# Crystals that contain indium: extinction coefficient at 193 nm and onset of strong absorption

Listed here are extinction coefficient at 193 nm and onset of strong absorption for 13 crystals that contain indium. They were obtained from calculations with GPAW 26.7.0 at the PBEsol level. The column of mean atomic mass is included for reference and is determined by composition alone.

```json
[
  {"crystal": "In3Fe (P4_2/mnm)", "extinction coefficient at 193 nm": 2.310, "onset of absorption above 10 per μm (eV)": 0.610, "mean atomic mass (u)": 100.1},
  {"crystal": "In6FeOs (Pmn2_1)", "extinction coefficient at 193 nm": 2.433, "onset of absorption above 10 per μm (eV)": 0.724, "mean atomic mass (u)": 116.9},
  {"crystal": "In3Os (P4_2/mnm)", "extinction coefficient at 193 nm": 2.519, "onset of absorption above 10 per μm (eV)": 0.978, "mean atomic mass (u)": 133.7},
  {"crystal": "Sc2In2P3F3 (C2)", "extinction coefficient at 193 nm": 1.537, "onset of absorption above 10 per μm (eV)": 1.476, "mean atomic mass (u)": 46.9},
  {"crystal": "GaInCu2S4 (I-42m)", "extinction coefficient at 193 nm": 2.065, "onset of absorption above 10 per μm (eV)": 1.688, "mean atomic mass (u)": 55.0},
  {"crystal": "GaInAg2S4 (I-42m)", "extinction coefficient at 193 nm": 1.819, "onset of absorption above 10 per μm (eV)": 1.918, "mean atomic mass (u)": 66.1},
  {"crystal": "In2Te3 (I4_1md)", "extinction coefficient at 193 nm": 2.042, "onset of absorption above 10 per μm (eV)": 2.115, "mean atomic mass (u)": 122.5},
  {"crystal": "Mg2InAgS4 (I-42m)", "extinction coefficient at 193 nm": 1.787, "onset of absorption above 10 per μm (eV)": 2.807, "mean atomic mass (u)": 49.9},
  {"crystal": "In2O3 (R-3c)", "extinction coefficient at 193 nm": 0.977, "onset of absorption above 10 per μm (eV)": 2.848, "mean atomic mass (u)": 55.5},
  {"crystal": "Mg4GaInAg2S8 (Amm2)", "extinction coefficient at 193 nm": 1.759, "onset of absorption above 10 per μm (eV)": 2.883, "mean atomic mass (u)": 47.1},
  {"crystal": "GaInS3 (Cc)", "extinction coefficient at 193 nm": 1.941, "onset of absorption above 10 per μm (eV)": 2.887, "mean atomic mass (u)": 56.1},
  {"crystal": "Li2GaInS4 (I-42m)", "extinction coefficient at 193 nm": 1.757, "onset of absorption above 10 per μm (eV)": 3.206, "mean atomic mass (u)": 40.8},
  {"crystal": "LaInO3 (cubic perovskite)", "extinction coefficient at 193 nm": 1.441, "onset of absorption above 10 per μm (eV)": 3.358, "mean atomic mass (u)": 60.3}
]
```

The extinction coefficient at 193 nm and the onset of strong absorption broadly move in opposite directions: a higher extinction coefficient at 193 nm usually comes with a lower onset of strong absorption. A counterexample is GaInS3 against Sc2In2P3F3: its extinction coefficient at 193 nm is higher (1.941 against 1.537), but its onset of strong absorption of 2.887 eV is higher than the 1.476 eV of Sc2In2P3F3. Of the crystals listed, LaInO3 has the highest onset of strong absorption, at 3.358 eV, and In3Fe the lowest, at 0.610 eV. The mean onset of strong absorption is 2.565 eV over the 6 crystals that contain sulfur and 1.730 eV over all other entries.